## Calculated density, lattice parameter b and minimum optical phonon frequency for crystals of space group Pm that contain nitrogen

The table below lists the density, lattice parameter b and minimum optical phonon frequency of 14 crystals of space group Pm that contain nitrogen, all calculated with PET-OMAD-S+D3(BJ) in UPET.

\begin{tabular}{lrrr}
\hline
crystal & density (g/cm³) & b (Å) & min. optical phonon at Γ (cm⁻¹) \\
\hline
ScAl3B4N8 & 3.4 & 2.818 & 157.54 \\
ZrSi5N8 & 3.6 & 2.981 & -32.44 \\
TiSiGeN4 & 4.1 & 3.051 & 97.82 \\
HfSi5N8 & 4.5 & 2.981 & 48.87 \\
ScAlGa2N4 & 4.8 & 3.219 & 135.33 \\
ZrSiGeN4 & 4.8 & 3.137 & -79.44 \\
Si5PbN8 & 4.9 & 2.988 & 67.83 \\
Si2GeSn3N8 & 5.4 & 3.150 & -65.47 \\
ScAl3In4N8 & 5.5 & 3.332 & 65.44 \\
GeSn5N8 & 6.1 & 3.348 & -148.11 \\
HfSiGeN4 & 6.5 & 3.128 & -185.25 \\
SiGePbN4 & 6.9 & 3.146 & 42.37 \\
AlGa2BiN4 & 7.1 & 3.211 & 84.33 \\
Hf5GeN8 & 8.6 & 3.448 & 70.29 \\
\hline
\end{tabular}

Lattice parameter b and density broadly go together here: a larger lattice parameter b usually comes with a higher density. Compare ScAlGa2N4 and HfSiGeN4. Although ScAlGa2N4 has the larger lattice parameter b (3.219 Å, with 3.128 Å for HfSiGeN4), its density is lower, at 4.8 g/cm³ against 6.5 g/cm³. The density climbs steadily down the group in TiSiGeN4 4.1 g/cm³, ZrSiGeN4 4.8 g/cm³, HfSiGeN4 6.5 g/cm³, the rest of the formula staying the same. For density, the extremes are Hf5GeN8 at 8.6 g/cm³ and ScAl3B4N8 at 3.4 g/cm³, the former being the highest and the latter the lowest in the set. In the table below, any negative phonon frequency is an imaginary one. Where one appears, the structure is not stable as it stands.